# Table of maximum shift of a host atom and defect formation energy for ruthenium vacancies in crystals that contain ruthenium

The following table holds calculated maximum shift of a host atom and defect formation energy for 10 ruthenium vacancies in crystals that contain ruthenium. We run all calculations with PET-OMat-S in UPET 0.3.1.

\begin{tabular}{lrrrr}
\hline
crystal & crystal structure & defect & max. shift of a host atom (Å) & defect formation energy (eV) \\
\hline
Ru4Ge3C & R3 & Ru vacancy (site 2 of 2), cell of 31 atoms & 0.43 & 1.18 \\
Ru4Si3Ge & R3 & Ru vacancy (next to 1 Ge, 6 Ru and 6 Si), cell of 31 atoms & 0.20 & 1.33 \\
Ru2Si & Pnma & Ru vacancy (site 2 of 2), cell of 23 atoms & 0.12 & 1.61 \\
BaRu2P2 & I4/mmm & Ru vacancy, cell of 24 atoms & 0.10 & 2.21 \\
Ti3Ta3Cu2Ru4 & P-3m1 & Ru vacancy (8-fold site), cell of 35 atoms & 0.21 & 2.22 \\
TiAlRu2 & P4/mmm & Ru vacancy, cell of 31 atoms & 0.03 & 2.25 \\
PtRu2 & Immm & Ru vacancy, cell of 26 atoms & 0.08 & 2.27 \\
ThRu3B2 & P6/mmm & Ru vacancy, cell of 35 atoms & 0.20 & 2.36 \\
Ru6WMo & P-6m2 & Ru vacancy (site 2 of 2), cell of 23 atoms & 0.04 & 2.55 \\
Nb7Ru & I4/mmm & Ru vacancy, cell of 31 atoms & 0.02 & 2.91 \\
\hline
\end{tabular}

- The maximum shift of a host atom ranges from 0.02 Å for the Ru vacancy in Nb7Ru to 0.43 Å for the Ru vacancy in Ru4Ge3C.
- Crystals with a higher defect formation energy mostly have a smaller maximum shift of a host atom.
- The tendency does not hold for the Ru vacancy in ThRu3B2 and the Ru vacancy in BaRu2P2. With 2.36 eV against 2.21 eV, the Ru vacancy in ThRu3B2 has the higher defect formation energy, yet its maximum shift of a host atom (0.20 Å) is larger than that of the Ru vacancy in BaRu2P2 (0.10 Å).
- We see the same break for the Ru vacancy in Ti3Ta3Cu2Ru4 compared with the Ru vacancy in Ru2Si. The defect formation energy of the Ru vacancy in Ti3Ta3Cu2Ru4 is higher, at 2.22 eV against 1.61 eV for the Ru vacancy in Ru2Si, while its maximum shift of a host atom is larger, at 0.21 Å against 0.12 Å.
- The Ru vacancy in Ti3Ta3Cu2Ru4 and the Ru vacancy in TiAlRu2 show that a similar defect formation energy (2.22 eV and 2.25 eV) can go with clearly different maximum shifts of a host atom (0.21 Å and 0.03 Å).

All defects here carry no charge. We take their energies for atoms exchanged with the pure elements.